## A survey of band gap and effective hole mass in crystals that contain tin

For 11 crystals that contain tin we collect here the band gap and effective hole mass, obtained from calculations with LDA in GPAW with local orbitals. Before these calculations, all structures were relaxed with r2SCAN+rVV10. The mean atomic mass column needs no calculation, since it is fixed by the formula of each crystal.

\begin{tabular}{lrrrr}
\hline
crystal & structure & mean atomic mass (u) & band gap (eV) & hole mass (mₑ) \\
\hline
SnPbSeS & Amm2 & 109 & 0.48 & 0.1 \\
Sn4Te2SeS & Pm & 105 & 0.31 & 0.2 \\
Ge2Sn2Te3Se & Pm & 106 & 0.32 & 0.3 \\
GeSnSe2 & Pm & 87 & 0.62 & 0.3 \\
Ge3SnTeSe3 & Pm & 88 & 0.52 & 0.4 \\
Sn8Te3Se4S & Pm & 105 & 0.56 & 0.4 \\
Sn4Se3S & Pm & 93 & 0.62 & 0.4 \\
Ge5Sn3Se8 & Cm & 84 & 0.68 & 0.4 \\
SnPS3 & R-3 & 49 & 1.41 & 0.6 \\
CdSnO2 & P4/nmm & 66 & 0.84 & 0.7 \\
Sn4TeSe2S & Pm & 99 & 0.51 & 0.9 \\
\hline
\end{tabular}

The band gap is largest for SnPS3 (1.41 eV) and smallest for Sn4Te2SeS (0.31 eV). There is a general tendency for the mean atomic mass to be lower where the band gap is larger. One exception is SnPbSeS: its band gap of 0.48 eV is larger than that of Sn4Te2SeS (0.31 eV), but its mean atomic mass, 109 u, is higher than the 105 u of Sn4Te2SeS. A useful split is between the 5 crystals that contain tellurium and the others. The mean band gap is 0.44 eV for the former and 0.78 eV for the latter.